The table lists the maximum shift of a host atom and outward shift of the neighbours of 11 point defects in crystals that contain bismuth, calculated with PET-OMat-S+D3(BJ) in UPET.

```
crystal       crystal structure                                                       defect  max. shift of a host atom (Å)  mean outward shift of neighbours (Å)
Bi5SbTe6                   P3m1                   Te vacancy (site 3 of 6), cell of 35 atoms                            0.3                                −0.199
Bi4Te2Se                   R-3m                                 Se vacancy, cell of 27 atoms                            0.2                                −0.134
BiSb5Te6Se3                  Cm            Bi-on-Te antisite (site 3 of 6), cell of 30 atoms                            0.1                                −0.100
BiSbTe2Se                    Cm         Bi vacancy (next to 1 Se and 5 Te), cell of 29 atoms                            0.5                                −0.094
Bi3SbTe5S                    Pm                   Bi vacancy (site 2 of 3), cell of 29 atoms                            0.3                                −0.089
BiSbTe3                       –  Te vacancy (next to 1 Bi and 2 Sb), sheet, cell of 19 atoms                            0.2                                −0.077
BiSb3Te3Se3                 R3m                  Se vacancy (next to 3 Sb), cell of 29 atoms                            0.2                                −0.065
Bi3SbTe6                    R3m                   Te vacancy (site 2 of 6), cell of 29 atoms                            0.1                                −0.055
BiBrO                    P4/nmm                                 Br vacancy, cell of 23 atoms                            0.1                                −0.009
Bi2Sb2Te3Se3                R3m            Bi-on-Sb antisite (site 1 of 2), cell of 30 atoms                            0.1                                 0.051
Bi2Sb2Te3S3                  Cm          Bi vacancy (next to 4 S and 1 Te), cell of 29 atoms                            0.5                                 0.226
```

The Bi vacancy in Bi2Sb2Te3S3 has the largest outward shift of the neighbours, 0.226 Å, while the Te vacancy in Bi5SbTe6 has the smallest, −0.199 Å. In this table, the maximum shift of a host atom and the outward shift of the neighbours show no clear relation.